We ran PBEsol calculations in GPAW 26.7.0 for 8 cadmium-doped crystals that contain indium and report their substitution energy and density of states near the Fermi level in the following table.

```
crystal      crystal structure                      defect  substitution energy (eV)  DOS within 0.4 eV of the Fermi level (states/eV per atom)
Nb3In                    Pm-3n  Cd-doped, cell of 32 atoms                      0.73                                                       1.30
Ca2Mg3In                  R-3m  Cd-doped, cell of 24 atoms                     −0.39                                                       0.60
MgIn2                   I4/mmm  Cd-doped, cell of 27 atoms                      0.24                                                       0.43
In2Au3Pd6Bi             I4/mmm  Cd-doped, cell of 24 atoms                     −0.18                                                       0.42
Al2In                CdI2 type  Cd-doped, cell of 27 atoms                      0.03                                                       0.41
In3Ni2                   P-3m1  Cd-doped, cell of 30 atoms                      0.27                                                       0.36
InPt5P                  P4/mmm  Cd-doped, cell of 28 atoms                      0.55                                                       0.25
In2SbP                     R3m  Cd-doped, cell of 28 atoms                      0.41                                                       0.13
```

In this table, the density of states near the Fermi level and the substitution energy show no clear relation. The density of states near the Fermi level ranges from 0.13 states/eV per atom for Cd-doped In2SbP to 1.30 states/eV per atom for Cd-doped Nb3In.